Calculations with PBE in GPAW 26.7.0 yield the maximum atomic spin moment and maximum gap near the Fermi level of the 10 point defects in crystals that contain zinc in the table. Before these calculations, the structures were relaxed with PBEsol.

| crystal | crystal structure | defect | max. spin moment of an atom (μB) | max. gap near the Fermi level (eV) |
|---|---|---|---|---|
| MnZnAl4Te8 | C2 | Li interstitial, cell of 29 atoms | 3.8 | 0.42 |
| MgZn2O3 | P3m1 | Cu-doped, cell of 36 atoms | 0.6 | 0.59 |
| LiZn3SbO6 | R-3c | Pt-doped, cell of 44 atoms | 0.7 | 1.08 |
| InGaZnO4 | R3m | Ga vacancy, cell of 27 atoms | 0.3 | 1.49 |
| MgZnO2 | P-4m2 | Mg vacancy, cell of 31 atoms | 0.2 | 1.92 |
| Na2Zn2S3 | P2_1/c | Pb-doped, cell of 28 atoms | 0.2 | 1.93 |
| Li2ZnGeO4 | Pc | 12.5% N | 0.3 | 1.97 |
| Mg2ZnO3 | I4/mmm | 6.67% N, +0.75% biaxial strain in the (001) plane | 0.1 | 2.12 |
| CaMgZnO3 | P3m1 | Zn vacancy, cell of 23 atoms | 0.3 | 2.18 |
| ZnCO3 | R-3c | Zn vacancy, cell of 39 atoms | 0.1 | 3.93 |

Crystals with a larger maximum atomic spin moment tend to have a smaller maximum gap near the Fermi level. A counterexample is the Zn vacancy in CaMgZnO3, whose maximum atomic spin moment of 0.3 μB is larger than the 0.2 μB of the Mg vacancy in MgZnO2, while its maximum gap near the Fermi level, 2.18 eV, is larger than the 1.92 eV found for the Mg vacancy in MgZnO2.